Calculated band gap, mean nearest-neighbour distance and density for crystals that contain gallium

Below are the band gap, mean nearest-neighbour distance and density of 9 crystals that contain gallium, all calculated with BLYP using VASP.

```
crystal	band gap (eV)	mean nearest-neighbour distance (Å)	density (g/cm³)
GaAlN2 (P3m1)	2.6	1.9361	4.492
Al3GaO6 (R3)	4.4	1.8978	4.413
LiGaC (half-Heusler)	1.3	2.1888	4.560
GaP (wurtzite)	1.1	2.4228	3.803
Ca3Ga (Fm-3m)	0.0	3.4415	2.513
AlGaO3 (Cc)	3.0	1.8131	3.533
GaAs (zinc blende)	0.0	2.5417	4.750
Al2GaN3 (P-3m1)	2.4	2.0734	5.037
Ga4SbAs3 (P-43m)	0.0	2.5842	4.816
```

The largest mean nearest-neighbour distance in the table belongs to Ca3Ga (3.4415 Å), the smallest to AlGaO3 (1.8131 Å). Crystals with a larger band gap mostly have a smaller mean nearest-neighbour distance. An exception to this is Al3GaO6. Its band gap (4.4 eV) is larger than that of AlGaO3 (3.0 eV), yet its mean nearest-neighbour distance (1.8978 Å) is larger than the 1.8131 Å of AlGaO3.